Table of band gap, electron affinity and energy above the bulk for sheets that contain chlorine

For 9 sheets that contain chlorine, the band gap, electron affinity and energy above the bulk were calculated with PBE+D3(BJ) using the unnamed code. The results are given in the table.

| crystal | form | band gap (eV) | electron affinity (eV) | energy above the bulk (J/m²) |
|---|---|---|---|---|
| Re3Se4Cl | 2 layers | 1.106 | 5.15 | 0.448 |
| GaTeCl | 2 layers | 2.216 | 4.26 | 0.265 |
| Zr2TiSnN4Cl4 | single layer | 1.389 | 5.22 | 0.240 |
| NaNbCl6 | single layer | 2.311 | 5.35 | 0.220 |
| CuCl2 | single layer | 0.241 | 6.35 | 0.212 |
| MgCl2 | 4 layers | 5.696 | 2.36 | 0.205 |
| CdCl2 | 4 layers | 3.599 | 4.34 | 0.199 |
| AlCl3 | 4 layers | 5.193 | 2.58 | 0.193 |
| LuYCl6 | 3 layers | 4.787 | 3.37 | 0.166 |

In general, the electron affinity is smaller where the band gap is larger. NaNbCl6 and Re3Se4Cl do not follow this trend. NaNbCl6 has the larger band gap (2.311 eV against 1.106 eV), but its electron affinity is larger (5.35 eV against 5.15 eV). Of the crystals in the table, CuCl2 has the largest electron affinity (6.35 eV) and MgCl2 the smallest electron affinity (2.36 eV).